# Calculated density and density of states near the Fermi level of crystals that contain hafnium

VASP calculations with LDA gave the density and density of states near the Fermi level of the 8 crystals that contain hafnium in the table.

<table>
<tr><th>crystal</th><th>structure</th><th>density (g/cm³)</th><th>DOS within 0.2 eV of the Fermi level (states/eV per atom)</th></tr>
<tr><td>Hf2Al3Au</td><td>R-3m</td><td>10.6</td><td>0.687</td></tr>
<tr><td>ZrHfV2Si4</td><td>Pm</td><td>6.9</td><td>0.655</td></tr>
<tr><td>HfTa2NbSi4</td><td>Pmm2</td><td>9.8</td><td>0.441</td></tr>
<tr><td>HfSiSnC</td><td>P3m1</td><td>8.1</td><td>0.389</td></tr>
<tr><td>Hf2Nb3N5</td><td>P-6m2</td><td>10.8</td><td>0.344</td></tr>
<tr><td>Zr3HfAl2C2</td><td>P3m1</td><td>6.7</td><td>0.334</td></tr>
<tr><td>Hf2TiCN2</td><td>P-3m1</td><td>11.4</td><td>0.326</td></tr>
<tr><td>HfTi3N4</td><td>P-6m2</td><td>8.1</td><td>0.317</td></tr>
</table>

Here the density of states near the Fermi level gives no clear indication of the density. If the table is split, the 3 crystals that contain nitrogen come to a mean density of states near the Fermi level of 0.329 states/eV per atom, the rest to 0.501 states/eV per atom.

Whether each of these crystals can actually be made is not settled by such calculations, and some are purely hypothetical.